Table of computed volume per atom, formation energy and maximum atomic spin moment for crystals that contain selenium

The following table presents the volume per atom, formation energy and maximum atomic spin moment of 6 crystals that contain selenium, as calculated with PBE+D3(BJ) using the unnamed plane-wave code.

| crystal | structure | volume per atom (Å³) | formation energy (eV/atom) | max. spin moment of an atom (μB) |
|---|---|---|---|---|
| Ti2VSe2S4 | P3m1 | 18.27 | -1.16 | 0.91 |
| V2Se3S | P3m1 | 18.10 | -0.77 | 0.72 |
| VMoSe3S | P3m1 | 18.81 | -0.76 | 0.76 |
| VPtSe4 | P2/m | 20.04 | -0.43 | 1.24 |
| VPSe2S2 | P3m1 | 18.38 | -0.32 | 0.67 |
| FeSe2 | P6_3/mmc | 18.21 | -0.24 | 1.87 |

The values given here reveal no systematic dependence of the volume per atom on the formation energy. The largest volume per atom in the table belongs to VPtSe4, with 20.04 Å³. The smallest volume per atom is that of V2Se3S, with 18.10 Å³.